Point defects in crystals that contain iron: calculated change in volume per atom and distance to the site's neighbours

The table below lists the calculated change in volume per atom and distance to the site's neighbours of 10 point defects in crystals that contain iron. All values were obtained with PET-OMAD-S in UPET.

| crystal | crystal structure | defect | change in volume (%) | mean distance to neighbours (Å) |
|---|---|---|---|---|
| BaFe2AsP | I4mm | K-doped, cell of 25 atoms | -0.1 | 3.61 |
| Sc6FeSb2 | P-62m | Pb-doped, cell of 27 atoms | 0.6 | 3.03 |
| Zr2V3Fe | R-3m | 25% Sc | -0.3 | 3.00 |
| HfFe2MoSb2 | R3m | Y-doped, cell of 24 atoms | 1.5 | 2.88 |
| LiFeP | P4/nmm | 12.5% Cu | -2.4 | 2.67 |
| FeTe2 | Pnnm | 12.5% Co | 0.2 | 2.56 |
| BaAl9Fe2 | P6/mmm | 16.7% Cu | 0.5 | 2.52 |
| Fe | Cmcm | 12.5% Co, +1.5% biaxial strain in the (10-10) plane | -0.1 | 2.43 |
| CaFe2As2 | I4/mmm | 25% Ru | 3.2 | 2.37 |
| BaFe2As2 | I4/mmm | 10% Co | 0.0 | 2.31 |

The largest change in volume per atom in the table belongs to CaFe2As2 with 25% Ru (3.2 %), and the smallest belongs to LiFeP with 12.5% Cu (-2.4 %). The distance to the site's neighbours does not follow the change in volume per atom in any evident way across this set.